The minimum direct gap, ionisation energy and electron affinity of sheets that contain tellurium

Calculations with vdW-DF-cx in SIESTA provide the minimum direct gap, ionisation energy and electron affinity of the 7 sheets that contain tellurium gathered in the table below. It should be said that the structures were not relaxed in these calculations but had been relaxed beforehand with PBE+D3(BJ).

```
crystal                    form  minimum direct gap (eV)  ionisation energy (eV)  electron affinity (eV)
Ga2TeSe                2 layers                      1.1                   4.965                   3.868
Sb2Te3                 2 layers                      0.5                   4.716                   4.264
Bi2Te3                 2 layers                      0.6                   4.977                   4.356
Bi2Te2Se   parallel, Te over Bi                      0.7                   5.205                   4.528
Sc2Te3             single layer                      1.0                   5.230                   4.763
BiSbTeSe2              2 layers                      0.6                   5.411                   4.850
MoTeS                  2 layers                      1.4                   5.836                   5.003
```

The ionisation energies range from 4.716 eV for Sb2Te3 up to 5.836 eV for MoTeS. Comparing the ionisation energy with the electron affinity, one finds that the two mostly rise together, a higher ionisation energy going with a larger electron affinity in most of the table. The tendency does not hold everywhere. Compared with Sb2Te3, Ga2TeSe has the higher ionisation energy (4.965 eV against 4.716 eV) but an electron affinity that is smaller, 3.868 eV against 4.264 eV.